Let us work through a set of 9 crystals that contain tellurium. Their minimum optical phonon frequency, maximum zone-centre phonon frequency without LO shift and formation energy were calculated with UPET 0.3.1 at the PET-OMat-S level and are listed below.

| crystal | min. optical phonon at Γ (cm⁻¹) | max. phonon at Γ, no LO shift (cm⁻¹) | formation energy (eV/atom) |
|---|---|---|---|
| Fe2TeC (Pmc2_1) | 61.9 | 585 | 0.4397 |
| CrFeTe2 (Imm2) | 72.5 | 210 | 0.0235 |
| InGeSnSb3Te8 (Pm) | 20.2 | 150 | −0.0615 |
| ZnGeTe2 (P4/mmm) | −72.6 | 90 | −0.1310 |
| Zn2Sn2TeSe3 (Pmmm) | −87.0 | 135 | −0.2897 |
| Cd2Sn2TeSe3 (Pmmm) | −38.4 | 128 | −0.3897 |
| Li2CdGeTe4 (I-42m) | 39.6 | 325 | −0.5237 |
| Sc2BeP2Te (P-6m2) | 67.2 | 893 | −0.8012 |
| KLuTeSe (Pmm2) | 27.4 | 174 | −1.2934 |

The maximum zone-centre phonon frequency without LO shift ranges from 90 cm⁻¹ for ZnGeTe2 up to 893 cm⁻¹ for Sc2BeP2Te. In most rows, the minimum optical phonon frequency is higher when the maximum zone-centre phonon frequency without LO shift is higher. This is a tendency rather than a strict rule.

An exception appears with Fe2TeC and CrFeTe2. Although Fe2TeC has the higher maximum zone-centre phonon frequency without LO shift (585 cm⁻¹ against 210 cm⁻¹), its minimum optical phonon frequency of 61.9 cm⁻¹ is lower than the 72.5 cm⁻¹ of CrFeTe2. Among the crystals, 3 contain tin. Their maximum zone-centre phonon frequency without LO shift averages 138 cm⁻¹, and that of the other crystals averages 380 cm⁻¹.

Before going on, check the phonon frequencies for negative values. A negative value here means the frequency is imaginary, and that in turn means the structure is not stable in this form.